For 18 crystals of two elements, we calculated the density and mean nearest-neighbour distance with r2SCAN+rVV10+SOC in the unnamed code, and the results are listed in the table. Unlike the other columns, the mean atomic mass needs no calculation, since the formula alone fixes it.

```
crystal             density (g/cm³)  mean atomic mass (u)  mean nearest-neighbour distance (Å)
HgSe (zinc blende)            8.089                   140                               2.6514
InAu3 (Pmm2)                 16.105                   176                               2.8592
MoSe2 (P6_3/mmc)              6.806                    85                               2.5278
HfTe (WC type)               10.990                   153                               2.8857
InAs (wurtzite)               5.608                    95                               2.6305
WSi2 (P6_222)                10.015                    80                               2.5595
Au3Pd (Pmm2)                 17.581                   174                               2.8106
PbSe (rock salt)              8.272                   143                               3.0625
WTe2 (P6_3/mmc)               9.465                   146                               2.7232
MoS2 (P6_3/mmc)               4.902                    53                               2.4035
WTe2 (Pmn2_1)                 9.256                   146                               2.7449
MoTe2 (P6_3/mmc)              7.569                   117                               2.7213
TiTe (WC type)                6.942                    88                               2.7828
GeC (Iba2)                    6.131                    42                               1.7610
WSe2 (P6_3/mmc)               9.158                   114                               2.5306
PbSe (zinc blende)            6.045                   143                               2.9446
PbSe (Cmcm)                   8.378                   143                               2.7928
CBr4 (C2/c)                   3.807                    66                               1.9461
```

The density runs from 3.807 g/cm³ for CBr4 up to 17.581 g/cm³ for Au3Pd. As a rule, the crystals with a higher density also have a higher mean atomic mass, though the rule is not strict. A counterexample is WSi2, which has a higher density than PbSe (zinc blende) (10.015 g/cm³ against 6.045 g/cm³) and still a mean atomic mass that is lower (80 u against 143 u). Although the atoms of PbSe (zinc blende) are heavier than those of WSi2, PbSe (zinc blende) is the less dense of the two. This comes from the volume per atom: 39.3 Å³ for PbSe (zinc blende) against 13.3 Å³ for WSi2. Since density is mass per volume, the larger volume outweighs the larger mass.